Calculated band gaps of crystals of space group Fm-3m

With PBE in CP2K 2026.2, the band gaps were calculated for 13 crystals of space group Fm-3m. The table collects the results. Before these calculations, the crystal structures had been relaxed with PBEsol. No calculation is needed for the mean atomic mass, which follows from the formula alone.

| crystal | mean atomic mass (u) | band gap (eV) |
|---|---|---|
| Rb2GaAuF6 | 55.2 | 0.59 |
| AlCu3 | 54.4 | 0.00 |
| Sr2ZnMoO6 | 43.3 | 2.06 |
| CsLiTa2O6 | 59.8 | 2.12 |
| Sr2TiReO6 | 50.5 | 0.00 |
| KVTl2F6 | 61.3 | 0.00 |
| K2NiF6 | 27.9 | 1.78 |
| Ba2FeMoO6 | 52.2 | 0.00 |
| Ca2NiWO6 | 41.9 | 1.38 |
| Ba2NbFeO6 | 51.9 | 0.21 |
| Sr2ZrSnO6 | 48.1 | 4.28 |
| TiMnPb2O6 | 61.3 | 0.63 |
| Ba2CdWO6 | 66.7 | 3.20 |

Sorting the entries by mean atomic mass does not put them in any recognisable order of band gap.